### Calculated minimum direct gap and formation energy for a set of crystals of three elements

Listed below are 14 crystals of three elements together with their minimum direct gap and formation energy. These quantities were computed with PBEsol, and the calculations were run in GPAW.

| crystal | minimum direct gap (eV) | formation energy (eV/atom) |
|---|---|---|
| AlHO2 (Pa-3) | 5.41 | −2.2206 |
| Cs2HF (R-3m) | 3.37 | −1.4247 |
| AlBiO3 (R3c) | 2.89 | −2.1468 |
| Hf3Si3N8 (R3) | 2.71 | −1.2040 |
| SnSiO4 (I4_1md) | 2.38 | −2.1257 |
| BaLi2Se2 (I4/mmm) | 1.52 | −1.5467 |
| TiSeO4 (Cmmm) | 1.16 | −1.7535 |
| BaSnO3 (Imma) | 0.85 | −2.3014 |
| ZnCd2Se3 (I-4m2) | 0.63 | −0.5877 |
| Al3BiAs2 (I-4m2) | 0.58 | −0.2095 |
| Ba2ZnSb2 (Ibam) | 0.41 | −0.8768 |
| Si2Ge3Sn (C222) | 0.29 | 0.0576 |
| AlIn2Sb3 (Cc) | 0.23 | −0.0980 |
| BaHfTe3 (Pnma) | 0.18 | −1.1464 |

The formation energy ranges from −2.3014 eV/atom for BaSnO3 to 0.0576 eV/atom for Si2Ge3Sn. A higher formation energy is, for the most part, accompanied by a smaller minimum direct gap. Cs2HF and BaSnO3 do not follow the tendency. The formation energy is −1.4247 eV/atom for Cs2HF and −2.3014 eV/atom for BaSnO3, so higher for Cs2HF, while the minimum direct gap of Cs2HF (3.37 eV) is larger than that of BaSnO3 (0.85 eV).